Computed bulk modulus, Poisson's ratio and density for crystals of two elements

Calculation setup: MACE-MPA-0, code MACE. The table gives bulk modulus, Poisson's ratio and density for 14 crystals of two elements. Unlike the other columns, mean atomic mass follows from the formula and was not calculated.

```
crystal             bulk modulus (GPa)  Poisson's ratio  density (g/cm³)  mean atomic mass (u)
InTe (Pnnm)                      18.93           0.2749             5.94                   121
HgSe (zinc blende)               39.95           0.3502             7.46                   140
CaGe2 (CdI2 type)                51.65           0.2736             4.40                    62
HgO (zinc blende)                81.59           0.4686             9.60                   108
WAs2 (I4/mmm)                   141.27           0.4026            10.36                   111
SnO2 (Pbca)                     152.20           0.3005             6.38                    50
TaCu5 (R-3c)                    156.50           0.3781            10.55                    83
Ni5Cu (Cm)                      180.33           0.3132             8.94                    60
Ni7Au (Fm-3m)                   191.22           0.3077            10.67                    76
MnNi3 (Cu3Au type)              191.36           0.2779             8.38                    58
MnFe7 (P-6m2)                   218.20           0.3129             9.10                    56
Ni3Pt5 (Cmm2)                   230.24           0.3635            16.90                   144
TaMo7 (C2/m)                    311.14           0.3405            11.06                   107
ReW3 (P4_2/mmc)                 327.44           0.3665            19.12                   184
```

In most cases, the crystal with the higher density also has the higher bulk modulus. Compare WAs2 with MnNi3: density 10.36 g/cm³ against 8.38 g/cm³, so WAs2 has the higher density. Its bulk modulus, 141.27 GPa, is still lower than the 191.36 GPa of MnNi3.

Another case of this kind concerns TaCu5 and MnFe7. Of the two, TaCu5 has the higher density, 10.55 g/cm³ as opposed to 9.10 g/cm³, whereas its bulk modulus is lower: 156.50 GPa against 218.20 GPa for MnFe7. The highest bulk modulus in the table belongs to ReW3 (327.44 GPa), the lowest to InTe (18.93 GPa).